**Calculated minimum direct gaps of crystals that contain barium**

For 8 crystals that contain barium, the minimum direct gaps were determined by calculation. The method was LDA and the code was FLEUR. All structures had been optimised with PBE+D3(BJ) before the present calculations. The mean atomic mass is not a calculated quantity but follows directly from the chemical formula.

```
crystal  structure  minimum direct gap (eV)  mean atomic mass (u)
BaGeCO        P3m1                      1.0                 59.49
BaCl2     fluorite                      5.3                 69.41
BaI2     CdI2 type                      3.6                130.38
BaI2          Pnma                      3.1                130.38
BaCl2    CdI2 type                      4.6                 69.41
BaCl2        P-62m                      4.3                 69.41
BaO         P4/nmm                      3.4                 76.66
BaCl2         Pnma                      4.8                 69.41
```

BaCl2 (fluorite) shows the largest minimum direct gap of the set (5.3 eV). At the other end lies BaGeCO, with 1.0 eV. Comparison of the minimum direct gap with the mean atomic mass reveals no consistent trend across these crystals. Among the 4 crystals that contain chlorine, the mean minimum direct gap is 4.8 eV. The remaining crystals have a mean of 2.8 eV.